Using SevenNet with SevenNet-0, we calculated the bulk modulus, transverse speed of sound, longitudinal speed of sound and Young's modulus of 20 crystals of space group P3m1. Here are the numbers.

| crystal | bulk modulus (GPa) | transverse speed of sound (km/s) | longitudinal speed of sound (km/s) | Young's modulus (GPa) |
|---|---|---|---|---|
| Fe2Co5Ni3 | 173.5 | 2.688 | 5.34 | 176.95 |
| MgCu3O4 | 115.6 | 1.910 | 5.33 | 51.10 |
| TiNbMoN3 | 213.9 | 2.570 | 6.11 | 137.83 |
| Zn2Cd2TeSe3 | 45.0 | 1.637 | 3.47 | 38.52 |
| InAg2Au | 72.1 | 0.900 | 2.75 | 25.92 |
| RbTlSnF6 | 22.2 | 1.230 | 2.50 | 21.38 |
| La2LuY3O9 | 129.3 | 2.000 | 5.01 | 73.72 |
| MgHgTeSe | 38.3 | 1.333 | 3.05 | 27.19 |
| NiPdSi | 134.2 | 1.531 | 4.46 | 53.79 |
| Cd2SbBr | 29.3 | 1.105 | 2.76 | 16.79 |
| NbVCN | 267.3 | 3.903 | 7.73 | 273.94 |
| Cd8Te4SeS3 | 37.7 | 1.375 | 3.12 | 27.15 |
| ZrHf3Mn8 | 173.1 | 1.589 | 4.48 | 74.83 |
| Zn6TeSe5 | 54.1 | 1.961 | 3.96 | 52.87 |
| Mg4Zn3NiO8 | 116.2 | 3.071 | 6.41 | 103.79 |
| NiCu2Pt | 172.7 | 2.087 | 4.45 | 145.97 |
| HfWN | 252.6 | 2.231 | 4.82 | 206.92 |
| AlBAsN | 141.1 | 3.414 | 7.03 | 130.85 |
| Al2Ga4AsN5 | 110.0 | 2.898 | 5.74 | 112.76 |
| AlCoAu | 161.1 | 1.950 | 4.46 | 114.48 |

On the whole, the longitudinal speed of sound goes up with the transverse speed of sound: where the transverse speed of sound is higher, the longitudinal speed of sound is mostly higher too. The trend does not hold for Zn6TeSe5 and ZrHf3Mn8. The transverse speed of sound is 1.961 km/s for Zn6TeSe5 and 1.589 km/s for ZrHf3Mn8, while the longitudinal speed of sound is 3.96 km/s for Zn6TeSe5, which is lower than the 4.48 km/s of ZrHf3Mn8. NiCu2Pt is another exception: its transverse speed of sound is higher than that of MgCu3O4 (2.087 km/s against 1.910 km/s), yet its longitudinal speed of sound is lower (4.45 km/s against 5.33 km/s). The mean transverse speed of sound is 3.003 km/s for the group of 5 crystals that contain nitrogen, against 1.758 km/s outside that group. Of all the crystals listed, NbVCN has the highest transverse speed of sound at 3.903 km/s, while InAg2Au has the lowest at 0.900 km/s. Whether all of these crystals can be made is not something these calculations show, and a few exist only on paper.